Table of distance to the site's neighbours and change in volume per atom: point defects in crystals that contain sulfur

Below are distance to the site's neighbours and change in volume per atom for 8 point defects in crystals that contain sulfur. The values come from PBE+D3(BJ) calculations run in VASP.

| crystal | crystal structure | defect | mean distance to neighbours (Å) | change in volume (%) |
|---|---|---|---|---|
| Al4SeS3 | P3m1 | Cl-doped, cell of 32 atoms | 2.49 | −1.164 |
| MoS2 | P6_3/mmc | 25% P | 2.43 | −2.202 |
| W3MoSe5S3 | P3m1 | I-doped, cell of 36 atoms | 2.79 | 1.069 |
| TaWSe3S | Pm | 16.7% As | 2.67 | −0.951 |
| SnS2 | CdI2 type | Hf-doped, −2.4% biaxial strain in the (0001) plane, cell of 27 atoms | 2.55 | 0.145 |
| Mo2TeSe2S | P-3m1 | Sb-doped, cell of 36 atoms | 2.74 | 0.100 |
| PtSnS4 | P2/m | Br-doped, cell of 24 atoms | 2.84 | 2.022 |
| WSeS | Cm | 25% As | 2.56 | −1.002 |

2.022 % for Br-doped PtSnS4 is the largest change in volume per atom listed. The smallest is −2.202 %, for MoS2 with 25% P. Sorting by distance to the site's neighbours brings out a trend. A larger distance to the site's neighbours generally means a larger change in volume per atom. Against the trend, TaWSe3S with 16.7% As has a larger distance to the site's neighbours than Hf-doped SnS2, 2.67 Å against 2.55 Å, and a change in volume per atom that is smaller, −0.951 % against 0.145 %.